# Calculated minimum direct gaps of crystals of three elements

Below are 9 crystals of three elements with their minimum direct gaps. The values come from calculations with AM05, run in VASP. The mean atomic mass is not a calculated result. It follows from the formula.

```
crystal,structure,mean atomic mass (u),minimum direct gap (eV)
Cd4Se3S,Cm,90,0.690
ZrHf3S8,P-42m,74,0.801
AlAgSe2,I-42d,73,1.149
AlAgS2,P3m1,50,1.932
HfTiO4,Pmc2_1,48,2.958
LaAlO3,cubic perovskite,43,3.566
SnS2O6,Pa-3,31,2.156
LiNbO3,R3c,30,3.529
CaTiO3,cubic perovskite,27,2.259
```

A larger minimum direct gap goes with a lower mean atomic mass in most cases here. This does not hold for LaAlO3 and CaTiO3. LaAlO3 has the larger minimum direct gap of the two, 3.566 eV against 2.259 eV. Its mean atomic mass of 43 u is higher than the 27 u of CaTiO3.

The mean minimum direct gap is 2.894 eV for the 5 crystals that contain oxygen and 1.143 eV for the rest. LaAlO3 has the largest minimum direct gap in the table, 3.566 eV. Cd4Se3S has the smallest minimum direct gap, 0.690 eV.